# Calculated values for crystals of space group Cmmm that contain nitrogen: transverse speed of sound and Young's modulus

Here we turn to 11 crystals of space group Cmmm that contain nitrogen. Their transverse speed of sound and Young's modulus, as listed in the table, come from calculations with PBEsol performed in VASP.

```
crystal    transverse speed of sound (km/s)  Young's modulus (GPa)
Ca4ZnCdN4                               3.4                 118.05
ZrTi2N                                  4.0                 227.92
Y3GaN4                                  3.9                 230.08
YAlIn2N4                                3.8                 260.60
YSc2GaN4                                4.5                 283.63
YSc2AlN4                                5.3                 330.61
Sc3GaN4                                 5.2                 335.81
Y3HfN4                                  4.4                 356.22
Sc3AlN4                                 6.1                 385.89
Zr3HfN4                                 4.2                 405.10
HfTi2CrN4                               4.7                 459.77
```

The table shows a general tendency for the transverse speed of sound to rise with the Young's modulus, even if individual crystals depart from it. Counter to this trend, the Young's modulus of Zr3HfN4 (405.10 GPa) is higher than that of YSc2AlN4 (330.61 GPa), and yet the transverse speed of sound of Zr3HfN4 (4.2 km/s) is lower than that of YSc2AlN4 (5.3 km/s). Of the crystals listed, 3 contain hafnium. Their mean Young's modulus is 407.03 GPa, against 271.57 GPa for the remainder.